# Surface energy and mean nearest-neighbour distance of films that contain selenium

This screening covered 12 films that contain selenium. Their surface energy and mean nearest-neighbour distance were computed with PET-OMat-S in UPET and are collected in the table.

```
crystal,crystal structure,film,surface energy (J/m²),mean nearest-neighbour distance (Å)
Pb2TeSe(11-20),R-3m,6.7 Å,0.4,3.007
SnPb4Se5(110),I4/mmm,12.1 Å,0.1,2.862
LuSe(110),rock salt,15.9 Å,0.6,2.800
Ge2TeSe(010),Cm,6.1 Å,0.3,2.582
CdSe2(001),Pa-3,13.5 Å,0.2,2.524
Cr3Se4(110),C2/m,10.5 Å,0.5,2.485
NiSe(10-10),NiAs type,15.8 Å,0.5,2.471
MgZnSe2(11-20),P3m1,6.2 Å,0.3,2.464
ZnHgSe2(11-20),P3m1,4.2 Å,0.1,2.462
Co2SbAsSe2(001),P2_1,17.4 Å,0.8,2.390
Zr2FeRuSe2(11-20),R3m,4.2 Å,1.1,2.367
ZnBeSe2(11-20),P3m1,5.8 Å,0.3,2.252
```

Averaged over the 3 crystals that contain zinc, the surface energy is 0.2 J/m². For the remaining crystals the mean is 0.5 J/m². Set against the mean nearest-neighbour distance, the surface energy of these crystals shows no evident trend.